### Table of net spin moments per atom for crystals that contain barium

We consider 8 crystals that contain barium. Their net spin moments per atom were calculated with SIESTA at the LDA level and are listed below. All structures were first relaxed with PBE, and the calculations were then performed on them. The mean atomic mass is not a result of the calculations. It follows directly from the chemical formula.

| crystal | mean atomic mass (u) | net moment per atom (μB) |
|---|---|---|
| BaMnS3 (P6_3/mmc) | 57.7 | 0.58 |
| BaSrRu2O6 (P4/mmm) | 52.3 | 0.31 |
| BaCaRu2O6 (Imm2) | 47.6 | 0.26 |
| BaVS3 (P6_3/mmc) | 56.9 | 0.15 |
| BaMnSb2 (I4/mmm) | 108.9 | 0.00 |
| BaMnBiSb (I4/mmm) | 130.8 | 0.00 |
| BaVBi2 (I4/mmm) | 151.6 | 0.00 |
| Ba2Tl2CuO6 (I4/mmm) | 76.6 | 0.00 |

The net spin moment per atom and the mean atomic mass tend to move in opposite directions: where the net spin moment per atom is larger, the mean atomic mass is usually lower. BaMnS3 and BaCaRu2O6 form an exception: with net spin moment per atom values of 0.58 μB and 0.26 μB, the mean atomic mass of BaMnS3 (57.7 u) is higher than that of BaCaRu2O6 (47.6 u). Calculations of this kind do not show whether all of these crystals can be made, and some of them exist only on paper.